**Crystals that contain sodium: formation energy, Young's modulus, mean nearest-neighbour distance and Debye temperature**

We report here the formation energy, Young's modulus, mean nearest-neighbour distance and Debye temperature of 10 crystals that contain sodium, as calculated at the PET-OMat-S level in UPET 0.3.1.

```
crystal,structure,formation energy (eV/atom),Young's modulus (GPa),mean nearest-neighbour distance (Å),elastic Debye temperature (K)
NaSbTe2,R-3m,-0.4590,39.1,3.15,180
K2Na2PCl,Pmn2_1,-0.8285,17.2,3.01,208
NaBiSe2,Fd-3m,-0.7276,53.1,3.00,208
NaAs,P4/mmm,-0.2364,70.4,3.00,323
NaPt2,cubic Laves,-0.3519,144.5,2.83,266
Na4NiPdAs4,C2/m,-0.3869,36.3,2.68,218
Na2GePbS4,C2/m,-0.5926,45.3,2.62,248
Na5Sb5P6H2,Cm,-0.0746,30.6,2.47,213
NaBiP2Se6,P2_1,-0.3549,22.4,2.36,150
Na3LiGe8N12,Cm,-0.2859,195.9,1.92,589
```

At 195.9 GPa, the Young's modulus of Na3LiGe8N12 is the highest in the set. The lowest value, 17.2 GPa, belongs to K2Na2PCl. Crystals with a higher Debye temperature generally have a higher Young's modulus as well. Na4NiPdAs4 and NaBiSe2 depart from this pattern: with 218 K against 208 K, Na4NiPdAs4 has the higher Debye temperature, yet its Young's modulus of 36.3 GPa is lower than the 53.1 GPa found for NaBiSe2. Separating the table into the 3 crystals that contain phosphorus and the others gives mean Young's moduli of 23.4 GPa and 83.5 GPa respectively.